Band gaps of crystals that contain selenium

Values of band gaps for 11 crystals that contain selenium follow. They were calculated with PW91 in GPAW. Geometries come from a prior relaxation with PBE. The formula alone gives the mean atomic mass. It is not a calculated result.

| crystal | structure | mean atomic mass (u) | band gap (eV) |
|---|---|---|---|
| NbSe4 | P4/mcc | 81.8 | 0.000 |
| TaSe4 | P4/mcc | 99.4 | 0.000 |
| FeCu2SnSe4 | Fmm2 | 77.2 | 0.000 |
| PdSe2 | Pa-3 | 88.1 | 0.000 |
| Pd3Bi2Se2 | C2/m | 127.9 | 0.000 |
| WSe3 | P4/ncc | 105.2 | 0.597 |
| InSe | Pnnm | 96.9 | 0.853 |
| ZrCdSeC | P3m1 | 73.7 | 0.908 |
| GeSe4C | Cc | 66.8 | 1.183 |
| Zn2SeS | P-4m2 | 60.4 | 1.462 |
| Zn4SeS3 | Amm2 | 54.6 | 1.574 |

Crystals with a larger band gap mostly have a lower mean atomic mass. The trend does not hold for WSe3 and NbSe4. WSe3 has the larger band gap, 0.597 eV against 0.000 eV, but its mean atomic mass is higher, 105.2 u against 81.8 u. The band gaps here, from PW91, are likely smaller than measured values.